For 11 crystals that contain gallium, I ran PBEsol calculations in VASP and collected the density and mean nearest-neighbour distance in the table below.

```
crystal            density (g/cm³)  mean nearest-neighbour distance (Å)
MgGa2SiAs4 (Ama2)            4.400                               2.4046
Ga5Sb4N (Imm2)               5.822                               2.3768
AlGa3InP5 (R3m)              3.967                               2.3698
GaIr2Ge (Pmc2_1)            14.755                               2.4970
Al3Ga2P4N (Cm)               3.323                               2.1856
BaHfGa2O6 (I-42m)            7.973                               2.0670
SrCaGa8 (Cmmm)               5.668                               2.6845
Sc2Al2GaInN6 (C2)            5.567                               2.0892
Ga2InSb3 (I-4m2)             5.615                               2.6858
ScGa2BN4 (P3m1)              4.852                               1.8155
AlGa2InSb4 (P3m1)            5.269                               2.6779
```

The mean nearest-neighbour distance does not follow the density in any clear way across these crystals.